## Crystals that contain sulfur: calculated minimum direct gaps

Listed below are the calculated minimum direct gaps of 15 crystals that contain sulfur. The calculations were done with LAK in VASP 6.6.1. We did not relax the structures again. They had already been relaxed with PBEsol. Unlike the other columns, the mean atomic mass does not come from the calculations but simply from the formula.

| crystal | minimum direct gap (eV) | mean atomic mass (u) |
|---|---|---|
| SrC2S2N2 (C2/c) | 4.33 | 29.1 |
| La2SO2 (P-3m1) | 3.92 | 68.4 |
| MgZn5S6 (R3) | 3.48 | 45.3 |
| Sc2PbS4 (Pnma) | 2.28 | 60.8 |
| SnS2 (Fd-3m) | 1.84 | 60.9 |
| VCu3S4 (P-43m) | 1.65 | 46.2 |
| Cu4SO (P-43m) | 1.58 | 50.4 |
| BaSeS3 (P2_1/m) | 1.48 | 62.5 |
| Cs2SI3Br3 (R3m) | 1.41 | 102.0 |
| PtSnS (P2_13) | 1.32 | 115.3 |
| Ba3Zr2S7 (I4/mmm) | 1.29 | 68.2 |
| Pb2TeS (R-3m) | 1.10 | 143.5 |
| CdHgS2 (R3m) | 0.84 | 94.3 |
| Pb4Se3S (Pm-3m) | 0.70 | 137.2 |
| BaZrS3 (P6_3/mmc) | 0.27 | 64.9 |

Looking down the table, one sees that the mean atomic mass mostly runs opposite to the minimum direct gap: crystals with a larger minimum direct gap usually have a lower mean atomic mass. La2SO2 is an exception to this trend: its minimum direct gap is larger than that of Cu4SO (3.92 eV against 1.58 eV), yet its mean atomic mass is higher (68.4 u against 50.4 u).

The tendency is broken again by PtSnS and BaZrS3. For PtSnS we find a larger minimum direct gap than for BaZrS3, namely 1.32 eV against 0.27 eV, and yet a mean atomic mass of 115.3 u, which is higher than the 64.9 u found for BaZrS3. The minimum direct gap ranges from 0.27 eV for BaZrS3 to 4.33 eV for SrC2S2N2.